The following 6 crystals of space group I4/mcm were calculated with PET-OMAD-S in UPET. The table gives their Debye temperature, basal-plane thermal expansion coefficient at 300 K, entropy at 298 K and mean nearest-neighbour distance.

```
crystal  elastic Debye temperature (K)  basal-plane thermal expansion coefficient at 300 K (×10⁻⁶/K)  entropy at 298 K (J/(K·mol of atoms))  mean nearest-neighbour distance (Å)
Hf2Si                           322.83                                                             6                                   33.6                                 2.71
InTlTe2                         137.09                                                            33                                   54.1                                 3.01
KInSe2                          178.62                                                            52                                   43.2                                 2.82
KHF2                            333.93                                                            44                                   26.3                                 1.55
CsInSe2                         152.13                                                            33                                   46.3                                 2.86
BaZrO3                          465.28                                                            15                                   25.9                                 2.25
```

In general, a larger mean nearest-neighbour distance goes with a lower Debye temperature in this table. BaZrO3 is an exception to this: its mean nearest-neighbour distance is larger than that of KHF2 (2.25 Å against 1.55 Å), yet its Debye temperature is higher (465.28 K against 333.93 K). InTlTe2 shows the largest mean nearest-neighbour distance in the table (3.01 Å). The smallest mean nearest-neighbour distance belongs to KHF2 (1.55 Å).